This table gives calculated values of the maximum zone-centre phonon frequency without LO shift, transverse speed of sound and elastic constant C11 for 10 crystals that contain cadmium. The calculations used SevenNet-0+D3(BJ) and were carried out in SevenNet 0.13.0.

| crystal | max. phonon at Γ, no LO shift (cm⁻¹) | transverse speed of sound (km/s) | C11 (GPa) |
|---|---|---|---|
| Be4CdSe5 (I-4m2) | 542.7 | 2.313 | 113.2 |
| CdHg4S5 (I-4m2) | 268.5 | 1.087 | 70.4 |
| MgCdSn2O6 (R3) | 602.1 | 2.924 | 254.2 |
| Cs2CdTe2O6 (R-3m) | 732.8 | 1.731 | 75.4 |
| Cs2CdS2O6 (R-3m) | 921.4 | 1.324 | 72.8 |
| Sc2CdO4 (spinel) | 634.8 | 3.228 | 186.3 |
| ZrCdO3 (R3c) | 725.8 | 3.104 | 266.0 |
| CdSe (wurtzite) | 180.6 | 1.436 | 66.5 |
| AlInCdO4 (R3m) | 634.4 | 2.287 | 198.0 |
| Cd4SiSnO8 (F-43m) | 748.6 | 2.375 | 188.3 |

The highest elastic constant C11 in the table belongs to ZrCdO3, with 266.0 GPa. The lowest elastic constant C11 is that of CdSe, with 66.5 GPa. Crystals with a higher transverse speed of sound generally have a higher elastic constant C11 as well, although the relation is not strict. A counterexample is provided by Sc2CdO4 and MgCdSn2O6. With a transverse speed of sound of 3.228 km/s, Sc2CdO4 exceeds the 2.924 km/s of MgCdSn2O6 in this respect, yet its elastic constant C11 is lower: 186.3 GPa, as opposed to 254.2 GPa for MgCdSn2O6.